Here we collect 11 crystals of space group C2/m and list their effective electron mass, mean nearest-neighbour distance and formation energy. All values were calculated with PBEsol, using CP2K 2026.2.

| crystal | electron mass (mₑ) | mean nearest-neighbour distance (Å) | formation energy (eV/atom) |
|---|---|---|---|
| La2LuAlO6 | 0.822 | 2.044 | -3.40 |
| Sn2SO5 | 0.565 | 1.795 | -1.35 |
| Pb2SO5 | 0.541 | 1.819 | -1.41 |
| BaW2S6 | 0.539 | 2.416 | -0.91 |
| Sc3In2N5 | 0.537 | 2.229 | -1.20 |
| Li3Al2GaO6 | 0.490 | 1.976 | -2.54 |
| Ca2TaBiO6 | 0.463 | 2.088 | -2.64 |
| ScInO3 | 0.404 | 2.056 | -2.54 |
| SrTl2PbI6 | 0.312 | 3.270 | -1.12 |
| Rb12IBr10Cl | 0.301 | 3.511 | -1.89 |
| KHgTe | 0.162 | 3.060 | -0.59 |

In most cases, going to a crystal with a larger mean nearest-neighbour distance brings a smaller effective electron mass. BaW2S6 and ScInO3 run against this: BaW2S6 has the larger mean nearest-neighbour distance (2.416 Å against 2.056 Å), yet its effective electron mass is larger (0.539 mₑ against 0.404 mₑ).

The effective electron mass runs from 0.162 mₑ for KHgTe up to 0.822 mₑ for La2LuAlO6. Among the crystals that contain oxygen, of which there are 6, the effective electron mass averages 0.547 mₑ. The rest of the table averages 0.370 mₑ. La2LuAlO6 and ScInO3 have nearly the same mean nearest-neighbour distance, 2.044 Å and 2.056 Å, but clearly different effective electron masses: 0.822 mₑ and 0.404 mₑ.